The table below holds the density of states near the Fermi level, net spin moment per atom and work function for 11 films that contain cobalt. All values are computed with PW91 in SIESTA. I took the crystal structures as relaxed with PBE and did not relax them again.

| crystal | crystal structure | film | DOS within 0.2 eV of the Fermi level (states/eV per atom) | net moment per atom (μB) | work function (eV) |
|---|---|---|---|---|---|
| BaCoCuAs2(100) | I-4m2 | 4.1 Å | 0.69 | 0.045 | 4.12 |
| Co3Ag(100) | I4/mmm | 3.7 Å | 1.09 | 1.316 | 4.12 |
| La2CoRuO6(010) | P2_1/c | 8.6 Å | 0.57 | 0.500 | 4.03 |
| Co4Pd(010) | Immm | 7.1 Å | 1.22 | 1.508 | 4.36 |
| MnCoNi2(110) | Pmmm | 8.3 Å | 1.05 | 1.651 | 4.42 |
| Al4Co(10-11) | R-3m | 7.3 Å | 0.62 | 0.089 | 4.07 |
| FeCoPd2(110) | Pmmm | 6.6 Å | 1.02 | 1.450 | 4.72 |
| Fe2Co3(001) | I4/mmm | 14.2 Å | 0.65 | 2.139 | 3.74 |
| CoPd(001) | Fd-3m | 7.5 Å | 1.27 | 1.124 | 4.57 |
| FeCoNi(11-20) | P3m1 | 6.3 Å | 1.20 | 1.761 | 3.99 |
| CoRu(001) | P2/m | 6.4 Å | 1.58 | 0.743 | 4.78 |

- In this table Fe2Co3(001) reaches the largest net spin moment per atom, 2.139 μB, while BaCoCuAs2(100) has the smallest net spin moment per atom, 0.045 μB.
- The net spin moment per atom and the density of states near the Fermi level do not follow each other in any clear way here.
- The 3 crystals that contain iron have a mean net spin moment per atom of 1.783 μB, the others one of 0.872 μB.